### Minimum direct gaps of crystals that contain nitrogen

For 10 crystals that contain nitrogen I calculated the minimum direct gaps with PW91, using Quantum ESPRESSO. The results are in the table. All structures had been relaxed with PBE first, and the calculations here were done on those. I took the mean atomic mass directly from the formula, as it did not come out of the calculations.

| crystal | structure | mean atomic mass (u) | minimum direct gap (eV) |
|---|---|---|---|
| Sc5AlN6 | C2/m | 28.0 | 0.3 |
| Y2Sc3In2N7 | Imm2 | 45.7 | 1.0 |
| Al2B3PN4 | Imm2 | 17.3 | 1.1 |
| Si3N4 | P6_3/m | 20.0 | 4.5 |
| Sc2AlGaIn2N6 | Pm | 41.7 | 1.7 |
| ScAlGa2N4 | R3m | 33.4 | 2.0 |
| Al5In2BN8 | P3m1 | 30.5 | 0.9 |
| Y2Sc3Ga2N7 | Imm2 | 39.3 | 0.9 |
| Lu2AlGaIn2N6 | Pm | 63.4 | 1.5 |
| V3In3N8 | P-6 | 43.5 | 0.8 |

The minimum direct gap did not follow the mean atomic mass in any clear way here. Si3N4 had the largest minimum direct gap in the table (4.5 eV), and Sc5AlN6 had the smallest minimum direct gap (0.3 eV).